**Crystals that contain oxygen: maximum zone-centre phonon frequency without LO shift and mean nearest-neighbour distance**

This table summarizes calculated values of maximum zone-centre phonon frequency without LO shift and mean nearest-neighbour distance for 15 crystals that contain oxygen. Each value comes from PET-OMAD-S, as implemented in UPET.

<table>
<tr><th>crystal</th><th>structure</th><th>max. phonon at Γ, no LO shift (cm⁻¹)</th><th>mean nearest-neighbour distance (Å)</th></tr>
<tr><td>ZrSO</td><td>P4/nmm</td><td>566.5</td><td>2.3568</td></tr>
<tr><td>CaHgO2</td><td>R-3m</td><td>648.6</td><td>2.0553</td></tr>
<tr><td>HfSnO4</td><td>P-4m2</td><td>678.2</td><td>2.0351</td></tr>
<tr><td>NbWO4</td><td>I-4m2</td><td>601.0</td><td>1.9933</td></tr>
<tr><td>ZnO</td><td>zinc blende</td><td>380.2</td><td>1.9712</td></tr>
<tr><td>MoGeO4</td><td>I-4m2</td><td>697.9</td><td>1.9517</td></tr>
<tr><td>HfWO5</td><td>Cm</td><td>897.7</td><td>1.8908</td></tr>
<tr><td>CdCuW2O8</td><td>P2</td><td>853.7</td><td>1.8898</td></tr>
<tr><td>OsO3</td><td>ReO3 type</td><td>722.8</td><td>1.8640</td></tr>
<tr><td>LiAlW2O8</td><td>P2</td><td>920.1</td><td>1.8599</td></tr>
<tr><td>NiO</td><td>P4_2/mmc</td><td>668.8</td><td>1.8589</td></tr>
<tr><td>Li2TiMoO6</td><td>R3</td><td>877.2</td><td>1.8571</td></tr>
<tr><td>WMoO6</td><td>P4mm</td><td>996.9</td><td>1.8164</td></tr>
<tr><td>WSi2GeO8</td><td>P3m1</td><td>1118.0</td><td>1.6960</td></tr>
<tr><td>SiO2</td><td>P4_12_12</td><td>1165.0</td><td>1.6206</td></tr>
</table>

Of all entries, ZrSO shows the largest mean nearest-neighbour distance and SiO2 the smallest. A higher maximum zone-centre phonon frequency without LO shift generally goes along with a smaller mean nearest-neighbour distance in this set. Not every pair follows this pattern. Although HfWO5 has a higher maximum zone-centre phonon frequency without LO shift than NiO, 897.7 cm⁻¹ versus 668.8 cm⁻¹, its mean nearest-neighbour distance of 1.8908 Å is larger than that of NiO, which is 1.8589 Å. The comparison of CaHgO2 with ZnO gives a further case of this kind. With a maximum zone-centre phonon frequency without LO shift of 648.6 cm⁻¹, CaHgO2 lies above ZnO at 380.2 cm⁻¹, and still its mean nearest-neighbour distance (2.0553 Å) is larger than that of ZnO (1.9712 Å). It should be kept in mind that such calculations say nothing about whether every one of these crystals can be synthesised. Some are known only on paper.